**Point defects in crystals that contain molybdenum compared by maximum gap near the Fermi level and change in volume per atom**

The following table collects calculated maximum gap near the Fermi level and change in volume per atom for 12 point defects in crystals that contain molybdenum. We obtain them with r2SCAN+D3(BJ) in GPAW.

| crystal | crystal structure | defect | max. gap near the Fermi level (eV) | change in volume (%) |
|---|---|---|---|---|
| MoS2 | P6_3/mmc | 12.5% Hf | 0.28 | 2.1 |
| Mo2Se3S | P3m1 | I-doped, cell of 24 atoms | 0.53 | 1.8 |
| Mo4TeSe3S4 | Pm | 25% Nb | 0.42 | 1.3 |
| MoSeS | P-3m1 | Te-doped, cell of 36 atoms | 0.55 | 1.1 |
| WMoS4 | Pmmn | 25% Al | 0.49 | 1.0 |
| WMoTe2Se2 | P3m1 | Nb-doped, cell of 24 atoms | 0.24 | 0.5 |
| Mo2TeSe3 | P3m1 | 12.5% Ta | 0.61 | 0.4 |
| Mo2TeS3 | P3m1 | Nb-doped, cell of 24 atoms | 0.39 | 0.3 |
| Mo4Se5S3 | P3m1 | W-doped, cell of 36 atoms | 0.24 | 0.0 |
| MoSe2 | P6_3/mmc | Re-doped, cell of 24 atoms | 0.74 | -0.3 |
| WMoSe2S2 | Pm | 25% P | 0.23 | -0.4 |
| WMo3S8 | Imm2 | Cr-doped, cell of 24 atoms | 0.72 | -1.1 |

The maximum gap near the Fermi level ranges from 0.23 eV for WMoSe2S2 with 25% P to 0.74 eV for Re-doped MoSe2. The change in volume per atom does not follow the maximum gap near the Fermi level in any clear way here.